The following table covers 9 crystals of space group P4/mmm and gives their volume per atom and density as calculated with PBEsol in VASP. Unlike the other columns, the mean atomic mass follows from the formula rather than from the calculations. Calculations of this kind do not show whether all of these crystals can be made, and some of them exist only on paper.

| crystal | mean atomic mass (u) | volume per atom (Å³) | density (g/cm³) |
|---|---|---|---|
| TaMo | 138 | 16.4 | 14.020 |
| BaSrWMoO6 | 60 | 12.8 | 7.817 |
| Mn6SiSnC2 | 50 | 10.8 | 7.722 |
| Zn2AsH | 52 | 14.0 | 6.146 |
| Re6SiGeC2 | 124 | 13.2 | 15.611 |
| BaSrBi6 | 185 | 31.9 | 9.625 |
| RuSi2 | 52 | 14.2 | 6.142 |
| Al6CoPtRu4 | 68 | 13.0 | 8.699 |
| LuGa5Co | 83 | 16.1 | 8.566 |

Crystals with a higher mean atomic mass mostly have a larger volume per atom as well. One exception is Al6CoPtRu4 compared with RuSi2. Its mean atomic mass is higher (68 u against 52 u), while its volume per atom is smaller (13.0 Å³ against 14.2 Å³). At 31.9 Å³, the volume per atom of BaSrBi6 is the largest in the set. Mn6SiSnC2 has the smallest, 10.8 Å³.